Listed below are 12 crystals of two elements together with their density of states near the Fermi level and Fermi velocity. The values come from PBEsol+SOC calculations performed in Elk 10.4.9. Structural relaxation was carried out beforehand with PBEsol, and the resulting structures were used without further change. The mean atomic mass column follows from the formula of each crystal and is included for reference.

```json
[
  {"crystal": "VN", "structure": "rock salt", "DOS within 0.2 eV of the Fermi level (states/eV per atom)": 0.821, "mean atomic mass (u)": 32.5, "mean Fermi velocity (×10⁵ m/s)": 4.487},
  {"crystal": "ScCu", "structure": "CsCl type", "DOS within 0.2 eV of the Fermi level (states/eV per atom)": 0.666, "mean atomic mass (u)": 54.3, "mean Fermi velocity (×10⁵ m/s)": 4.952},
  {"crystal": "InS", "structure": "rock salt", "DOS within 0.2 eV of the Fermi level (states/eV per atom)": 0.485, "mean atomic mass (u)": 73.4, "mean Fermi velocity (×10⁵ m/s)": 7.880},
  {"crystal": "ZrSe", "structure": "rock salt", "DOS within 0.2 eV of the Fermi level (states/eV per atom)": 0.768, "mean atomic mass (u)": 85.1, "mean Fermi velocity (×10⁵ m/s)": 6.767},
  {"crystal": "NiSb", "structure": "NiAs type", "DOS within 0.2 eV of the Fermi level (states/eV per atom)": 0.508, "mean atomic mass (u)": 90.2, "mean Fermi velocity (×10⁵ m/s)": 5.945},
  {"crystal": "HfN", "structure": "rock salt", "DOS within 0.2 eV of the Fermi level (states/eV per atom)": 0.295, "mean atomic mass (u)": 96.2, "mean Fermi velocity (×10⁵ m/s)": 10.827},
  {"crystal": "MnHg", "structure": "P4/mmm", "DOS within 0.2 eV of the Fermi level (states/eV per atom)": 0.889, "mean atomic mass (u)": 127.8, "mean Fermi velocity (×10⁵ m/s)": 3.567},
  {"crystal": "NiHg", "structure": "P4/mmm", "DOS within 0.2 eV of the Fermi level (states/eV per atom)": 0.617, "mean atomic mass (u)": 129.6, "mean Fermi velocity (×10⁵ m/s)": 5.324},
  {"crystal": "ZnPt", "structure": "P4/mmm", "DOS within 0.2 eV of the Fermi level (states/eV per atom)": 0.220, "mean atomic mass (u)": 130.2, "mean Fermi velocity (×10⁵ m/s)": 10.835},
  {"crystal": "ZnAu", "structure": "CsCl type", "DOS within 0.2 eV of the Fermi level (states/eV per atom)": 0.238, "mean atomic mass (u)": 131.2, "mean Fermi velocity (×10⁵ m/s)": 14.861},
  {"crystal": "SiPb2", "structure": "fluorite", "DOS within 0.2 eV of the Fermi level (states/eV per atom)": 0.441, "mean atomic mass (u)": 147.5, "mean Fermi velocity (×10⁵ m/s)": 7.151},
  {"crystal": "LaBi", "structure": "rock salt", "DOS within 0.2 eV of the Fermi level (states/eV per atom)": 0.220, "mean atomic mass (u)": 173.9, "mean Fermi velocity (×10⁵ m/s)": 4.238}
]
```

With mean atomic masses of 127.8 u and 130.2 u, MnHg and ZnPt are nearly alike in this respect, but their densities of states near the Fermi level, 0.889 states/eV per atom and 0.220 states/eV per atom, are clearly apart. Crystals with a higher mean atomic mass tend to have a lower density of states near the Fermi level, although the trend is not without exceptions. The trend does not hold for MnHg and InS. Although the mean atomic mass of MnHg is higher (127.8 u compared with 73.4 u), its density of states near the Fermi level of 0.889 states/eV per atom is higher than the 0.485 states/eV per atom of InS. Likewise, NiHg has a higher mean atomic mass than HfN (129.6 u and 96.2 u, respectively), but a higher density of states near the Fermi level (0.617 states/eV per atom and 0.295 states/eV per atom).